**Drude plasma energy and Fermi velocity computed for crystals of two elements**

For 18 crystals of two elements we calculated the Drude plasma energy and Fermi velocity with PBE, using FLEUR, and the results are collected in the table below. Before the calculations, the structures were relaxed with a different method, PBEsol. The mean atomic mass needs no calculation, as it follows from the formula alone.

| crystal | Drude plasma energy (eV) | mean Fermi velocity (×10⁵ m/s) | mean atomic mass (u) |
|---|---|---|---|
| RhRu (R-3m) | 9.342 | 6.25 | 102.0 |
| HfN (rock salt) | 9.290 | 11.05 | 96.2 |
| ZrN (rock salt) | 8.905 | 10.30 | 52.6 |
| AgAu (P4/mmm) | 8.438 | 12.06 | 152.4 |
| AlRu (CsCl type) | 7.877 | 5.67 | 64.0 |
| GaAg (WC type) | 7.707 | 11.74 | 88.8 |
| NbC (rock salt) | 7.602 | 8.16 | 52.5 |
| ZnPt (P4/mmm) | 7.531 | 11.73 | 130.2 |
| GaNi (CsCl type) | 7.264 | 7.32 | 64.2 |
| CuPt (R-3m) | 7.111 | 7.55 | 129.3 |
| CaCd (CsCl type) | 6.148 | 7.03 | 76.2 |
| LuAu (CsCl type) | 5.899 | 7.19 | 186.0 |
| NiH (rock salt) | 5.769 | 4.26 | 29.9 |
| NiCu (R-3m) | 5.494 | 3.52 | 61.1 |
| GaCo (CsCl type) | 4.227 | 2.61 | 64.3 |
| YZn (CsCl type) | 4.162 | 2.89 | 77.1 |
| HfH2 (I4/mmm) | 4.059 | 5.04 | 60.2 |
| TiSi (rock salt) | 2.380 | 3.49 | 38.0 |

On the whole, crystals with a higher Drude plasma energy also tend to have a higher Fermi velocity, although the trend is not without exceptions. A counterexample is RhRu, whose Drude plasma energy (9.342 eV) is higher than that of ZnPt (7.531 eV) but whose Fermi velocity (6.25 ×10⁵ m/s) is lower than the value for ZnPt (11.73 ×10⁵ m/s).